**Band gaps in a set of crystals that contain boron**

This table covers band gaps for 19 crystals that contain boron. The numbers come from calculations. They were run in VASP 6.6.1 with mBJ. A separate method was used for the structures. They were relaxed with PBE first. The mean atomic mass is not a calculated result. It follows from the formula. A calculated result says nothing about synthesis. Some of these crystals have only been predicted.

<table>
<tr><th>crystal</th><th>structure</th><th>band gap (eV)</th><th>mean atomic mass (u)</th></tr>
<tr><td>Ba2HgB2O6</td><td>R-3m</td><td>3.2</td><td>53.90</td></tr>
<tr><td>CsBSe3</td><td>P2_1/c</td><td>2.4</td><td>76.13</td></tr>
<tr><td>InBO3</td><td>R-3c</td><td>4.6</td><td>34.73</td></tr>
<tr><td>B6P5N</td><td>P31m</td><td>1.7</td><td>19.48</td></tr>
<tr><td>ScBN2</td><td>C2/m</td><td>1.0</td><td>20.95</td></tr>
<tr><td>Mg3AlBS6</td><td>Pmn2_1</td><td>3.7</td><td>27.55</td></tr>
<tr><td>B6AsP2N3</td><td>P31m</td><td>1.2</td><td>20.31</td></tr>
<tr><td>Sr4MgZnB4O12</td><td>C2/m</td><td>6.2</td><td>30.70</td></tr>
<tr><td>B3PN2</td><td>Imm2</td><td>1.6</td><td>15.24</td></tr>
<tr><td>B4SbAs2P</td><td>P-42m</td><td>1.4</td><td>43.23</td></tr>
<tr><td>Cs2GaBSe6</td><td>P2_1</td><td>2.5</td><td>82.02</td></tr>
<tr><td>In3BN4</td><td>Pm</td><td>1.0</td><td>51.41</td></tr>
<tr><td>AlB2N3</td><td>Imm2</td><td>4.5</td><td>15.10</td></tr>
<tr><td>SrCu2B2O6</td><td>I4/mcm</td><td>2.8</td><td>30.21</td></tr>
<tr><td>AlBAsN</td><td>P3m1</td><td>1.1</td><td>31.68</td></tr>
<tr><td>AlB5N6</td><td>R3</td><td>6.8</td><td>13.76</td></tr>
<tr><td>YGa2BN4</td><td>Pm</td><td>2.1</td><td>36.90</td></tr>
<tr><td>GaInBN3</td><td>P3m1</td><td>1.6</td><td>39.56</td></tr>
<tr><td>Ga3In4BN8</td><td>Pm</td><td>1.3</td><td>49.46</td></tr>
</table>

Consider the crystals that contain oxygen. There are 4 of them. On average their band gap is 4.2 eV, against 2.3 eV for the others. Compare the band gap with the mean atomic mass. No clear pattern appears.